Data: density of states near the Fermi level and surface energy of films that contain aluminium

The following 17 films that contain aluminium are listed with their density of states near the Fermi level and surface energy, as calculated in VASP with PBEsol.

```
crystal         crystal structure    film  DOS within 0.2 eV of the Fermi level (states/eV per atom)  surface energy (J/m²)
Al3NiRu(100)                 I4mm   6.1 Å                                                       0.51                   2.48
Ta2AlCu(110)                 Pmmm   4.6 Å                                                       1.17                   2.18
AlCoCu(110)                  I4mm   8.0 Å                                                       0.80                   2.03
TiAl2(001)                   Cmcm   3.8 Å                                                       1.31                   1.86
Ti6Al5Ga(001)                C2/m  11.8 Å                                                       0.90                   1.83
Al2Ru(10-10)            CdI2 type  19.8 Å                                                       0.60                   1.79
Al3Ni2Rh(001)                C2/m  18.7 Å                                                       0.48                   1.75
Al3Rh(110)                 P4/mmm   8.0 Å                                                       0.53                   1.66
Al2Ni(100)                   C2/m  18.9 Å                                                       0.42                   1.62
Al5Cu3Ag2(010)               C2/m   8.3 Å                                                       0.38                   1.31
Al6Ag(100)                   C2/m  13.0 Å                                                       0.43                   1.18
Al3Cu(010)                   C2/m   5.6 Å                                                       0.40                   1.15
Al4Cu(001)                   I4/m   5.9 Å                                                       0.57                   1.12
Al2Cu(110)                   Pmmm   6.5 Å                                                       0.42                   1.04
Al4Cd(10-11)                 R-3m  10.0 Å                                                       0.45                   0.88
LiAl(110)                   Fd-3m  11.2 Å                                                       0.24                   0.82
AlSb(100)                   I-4m2   5.4 Å                                                       0.33                   0.37
```

Crystals with a higher surface energy mostly have a higher density of states near the Fermi level as well. Against the tendency: surface energy 1.31 J/m² for Al5Cu3Ag2(010) and 0.88 J/m² for Al4Cd(10-11), density of states near the Fermi level 0.38 states/eV per atom and 0.45 states/eV per atom. The density of states near the Fermi level of Al5Cu3Ag2(010) is thus lower despite its higher surface energy. Mean surface energy: 1.95 J/m² for the 3 crystals that contain nickel, 1.37 J/m² for the rest. The surface energy of Al3NiRu(100), 2.48 J/m², is the highest in the table. That of AlSb(100), 0.37 J/m², is the lowest.